We calculated the Debye temperature and elastic constant C12 of 11 crystals that contain sodium with PET-OMAD-S in UPET, and the results are listed below.

| crystal | elastic Debye temperature (K) | C12 (GPa) |
|---|---|---|
| NaSbF6 (Fm-3m) | 221.92 | 5.2 |
| Na2Tl (P6/mmm) | 135.46 | 11.9 |
| Na3AsSe4 (I-43m) | 144.98 | 13.6 |
| NaSrP (half-Heusler) | 237.57 | 16.1 |
| NaPb (P4/mmm) | 147.95 | 18.2 |
| Na2InAgP2 (P-4m2) | 247.32 | 19.8 |
| Na2PdC2 (P-3m1) | 329.12 | 21.7 |
| NaZn3 (Cu3Au type) | 264.98 | 23.2 |
| NaLiS (half-Heusler) | 320.42 | 29.6 |
| NaScPd2 (P4/mmm) | 233.05 | 47.6 |
| NaTaN2 (R-3m) | 488.68 | 92.5 |

The elastic constant C12 ranges from 5.2 GPa for NaSbF6 up to 92.5 GPa for NaTaN2. A higher Debye temperature mostly goes with a higher elastic constant C12 here, although the trend is not strict. Na2PdC2 goes against this: its Debye temperature is higher than that of NaScPd2 (329.12 K against 233.05 K), yet its elastic constant C12 is lower (21.7 GPa against 47.6 GPa).